**Films with (010) faces, ionisation energy, electron affinity and band gap**

I calculated the ionisation energy, electron affinity and band gap of 13 films with (010) faces with PBE+D3, using SIESTA, and collected the results in the table below. All structures come from an earlier relaxation with PBEsol, and I used them as they were.

```
crystal           crystal structure    film  ionisation energy (eV)  electron affinity (eV)  band gap (eV)
LaBO3(010)                     Pnma  10.2 Å                    6.18                     2.3            3.9
Rb2S(010)                      Pnma   7.6 Å                    2.18                     0.6            1.6
Na2Ag3Cl5(010)                 C2/m   7.9 Å                    5.10                     2.9            2.2
SbPO4(010)                   P2_1/m   7.3 Å                    6.86                     3.0            3.9
MgGeN2(010)                  Pna2_1  16.6 Å                    5.30                     3.0            2.3
Ga5InP6(010)                     Cm  17.5 Å                    5.22                     4.2            1.0
MgZn2Cd2Te5(010)               Imm2   6.7 Å                    5.05                     3.3            1.8
Li2ZnGeO4(010)                 C2/m   4.4 Å                    5.26                     3.6            1.6
MgZn3SeS3(010)                   Cm   3.9 Å                    6.37                     2.8            3.6
Al2GaInSb4(010)                  Cm   4.4 Å                    4.79                     3.5            1.3
Ga2InSb2P(010)                 Imm2   8.6 Å                    4.30                     4.1            0.2
SiO2(010)                        Cc  13.1 Å                    6.48                     5.0            1.5
Mg4CdO5(010)                   Immm   6.5 Å                    4.79                     2.5            2.3
```

Most crystals with a larger band gap come out with a smaller electron affinity. Compare SbPO4(010) with Rb2S(010). With 3.9 eV against 1.6 eV, SbPO4(010) has a larger band gap, yet its electron affinity of 3.0 eV is larger than the 0.6 eV of Rb2S(010).